Table of volume per atom and density for crystals of three elements

The volume per atom and density in this table were calculated for 13 crystals of three elements with PBE. The calculations were run in VASP. Unlike the other columns, the mean atomic mass comes from the formula alone and not from the calculations.

| crystal | mean atomic mass (u) | volume per atom (Å³) | density (g/cm³) |
|---|---|---|---|
| Zn3CuS4 (F-43m) | 48.49 | 32.82 | 2.45 |
| Be3CdS2 (P4/mmm) | 33.93 | 17.79 | 3.17 |
| Zn3BH9 (P-3m1) | 16.62 | 7.76 | 3.55 |
| BeTeS4 (C2/m) | 44.14 | 20.14 | 3.64 |
| Sr2NbH4 (Fmmm) | 38.88 | 17.71 | 3.65 |
| Mg2Ge2N (P-3m1) | 41.58 | 16.25 | 4.25 |
| CaRu2O5 (P4/mmm) | 40.28 | 13.29 | 5.03 |
| LaHfSb3 (cubic perovskite) | 136.54 | 39.62 | 5.72 |
| LiAgAs (P4/nmm) | 63.24 | 18.32 | 5.73 |
| In2BiP (P3m1) | 117.40 | 32.92 | 5.92 |
| HoTeI (P6/mmm) | 139.81 | 37.74 | 6.15 |
| HfB3N (R32) | 44.99 | 10.00 | 7.47 |
| InNiF (P4/nmm) | 64.17 | 14.23 | 7.49 |

The density is highest for InNiF and lowest for Zn3CuS4, with values of 7.49 g/cm³ and 2.45 g/cm³. Crystals with a higher mean atomic mass mostly also have a higher density. Not every pair follows the pattern. For Zn3CuS4 and Sr2NbH4, the mean atomic masses are 48.49 u and 38.88 u, so Zn3CuS4 has the higher mean atomic mass, yet the densities are 2.45 g/cm³ and 3.65 g/cm³, and the density of Zn3CuS4 is the lower one. Even with heavier atoms, Zn3CuS4 ends up less dense than Sr2NbH4, because its volume per atom of 32.82 Å³ exceeds the 17.71 Å³ of Sr2NbH4. Since density is mean atomic mass over volume per atom, the larger volume decides the outcome.